The following table gives calculated electron affinity and band gap for 12 films that contain silicon. The calculations used LDA and were carried out with VASP. Structural relaxation was carried out separately, with PBEsol, before the properties were computed.

| crystal | crystal structure | film | electron affinity (eV) | band gap (eV) |
|---|---|---|---|---|
| ZnSiCS(11-20) | R3m | 9.9 Å | 4.23 | 0.99 |
| Si3SO5(110) | – | 11 Å, S at the surface | 4.38 | 2.84 |
| SiGe2Pb(11-20) | P3m1 | 10.4 Å | 4.61 | 0.21 |
| TiSiC2(11-20) | P3m1 | 9.7 Å | 3.65 | 0.90 |
| TiSiO4(100) | Pmn2_1 | 8.4 Å | 4.37 | 2.17 |
| SiO2(110) | – | 11 Å, O at the surface | 4.83 | 3.60 |
| Si2N2O(010) | Cmc2_1 | 5.5 Å | 4.08 | 2.57 |
| Si2Ge(100) | C2/m | 17.5 Å, H-capped | 3.96 | 0.67 |
| BaTlSiH(11-20) | P3m1 | 9.0 Å | 3.55 | 0.40 |
| Si3SeO5(110) | – | 11 Å, Se at the surface | 4.26 | 2.38 |
| SiSnC2(11-20) | R3m | 6.6 Å | 4.86 | 0.41 |
| Y2Si2O7(110) | C2/m | 16.1 Å | 2.52 | 4.16 |

No systematic connection between the electron affinity and the band gap is apparent in these data. SiO2(110) and SiSnC2(11-20) have nearly the same electron affinity (4.83 eV and 4.86 eV) but clearly different values of the band gap (3.60 eV and 0.41 eV).